This exercise uses 7 point defects in crystals that contain niobium. Their outward shift of the neighbours and maximum shift of a host atom come from calculations with SevenNet-0 in SevenNet 0.13.0.

```json
[
  {"crystal": "TaNbN2", "crystal structure": "P31m", "defect": "Nb vacancy (6-fold site), cell of 35 atoms", "mean outward shift of neighbours (Å)": 0.047, "max. shift of a host atom (Å)": 0.14},
  {"crystal": "Nb2AsC", "crystal structure": "P6_3/mmc", "defect": "As vacancy, cell of 31 atoms", "mean outward shift of neighbours (Å)": -0.012, "max. shift of a host atom (Å)": 0.07},
  {"crystal": "KNbO3", "crystal structure": "P4mm", "defect": "O vacancy (6-fold site), cell of 29 atoms", "mean outward shift of neighbours (Å)": 0.492, "max. shift of a host atom (Å)": 0.49},
  {"crystal": "KBa2Nb3O9", "crystal structure": "P-3m1", "defect": "Nb vacancy (site 1 of 2), cell of 29 atoms", "mean outward shift of neighbours (Å)": 0.148, "max. shift of a host atom (Å)": 0.20},
  {"crystal": "TaNb3C4", "crystal structure": "Pm-3m", "defect": "C vacancy (next to 4 Nb and 2 Ta), cell of 31 atoms", "mean outward shift of neighbours (Å)": 0.101, "max. shift of a host atom (Å)": 0.13},
  {"crystal": "Nb4C3N", "crystal structure": "Fmm2", "defect": "C vacancy (site 2 of 2), cell of 23 atoms", "mean outward shift of neighbours (Å)": 0.057, "max. shift of a host atom (Å)": 0.06},
  {"crystal": "TaNbAl2O8", "crystal structure": "Cm", "defect": "O vacancy (site 8 of 8), cell of 35 atoms", "mean outward shift of neighbours (Å)": 0.195, "max. shift of a host atom (Å)": 0.27}
]
```

Crystals with a larger maximum shift of a host atom mostly have a larger outward shift of the neighbours as well. Not every pair follows the trend. Take the Nb vacancy in TaNbN2 and the C vacancy in TaNb3C4, with a maximum shift of a host atom of 0.14 Å and 0.13 Å. The outward shift of the neighbours values are 0.047 Å and 0.101 Å. So the outward shift of the neighbours of the Nb vacancy in TaNbN2 is smaller, against the trend. Of all the crystals, the O vacancy in KNbO3 has the largest maximum shift of a host atom. It is 0.49 Å. At the other end stands the C vacancy in Nb4C3N, with 0.06 Å. Now group the crystals. Those that contain oxygen number 3. Their maximum shift of a host atom averages 0.32 Å, against 0.10 Å for the others.